This section turns to 15 crystals that contain selenium, whose minimum direct gaps were computed with PBE as implemented in GPAW 26.7.0 and are listed in the table that follows. The crystal structures used in these calculations had previously been relaxed with PBEsol. Whereas the other quantities were calculated, the mean atomic mass is obtained directly from the formula of each crystal.

| crystal | structure | minimum direct gap (eV) | mean atomic mass (u) |
|---|---|---|---|
| Pb3SeS2 | Immm | 0.21 | 127 |
| Pb3SeS2 | P-3m1 | 0.23 | 127 |
| Cs2SeI3Br3 | R3m | 1.34 | 107 |
| Cd4Se3S | Cm | 0.75 | 90 |
| BeCdTeSe | Pmm2 | 1.09 | 82 |
| ZrPbSeO2 | P4/mmm | 1.04 | 82 |
| MgCd5Se3S3 | Pm | 1.04 | 77 |
| Y2MgSe4 | spinel | 1.31 | 74 |
| Zn4TeSe2S | P3m1 | 0.45 | 72 |
| NbSe2F | P2_12_12_1 | 0.54 | 67 |
| Mg3Zn2CdSe6 | P31m | 1.59 | 66 |
| Li3AuSe2 | Cmme | 1.42 | 63 |
| K5AgSe3 | P-62m | 1.15 | 60 |
| Na2Si2Se5 | Cmcm | 2.58 | 55 |
| Li2Se | antifluorite | 3.52 | 31 |

The largest minimum direct gap in the table is found for Li2Se, namely 3.52 eV, and the smallest for Pb3SeS2 (Immm), namely 0.21 eV. Looking across the table, the minimum direct gap is mostly smaller where the mean atomic mass is higher, even if this does not hold for every pair of crystals. Cs2SeI3Br3 runs against this tendency: its mean atomic mass of 107 u is higher than that of NbSe2F (67 u), yet its minimum direct gap, 1.34 eV, is larger than the 0.54 eV found for NbSe2F.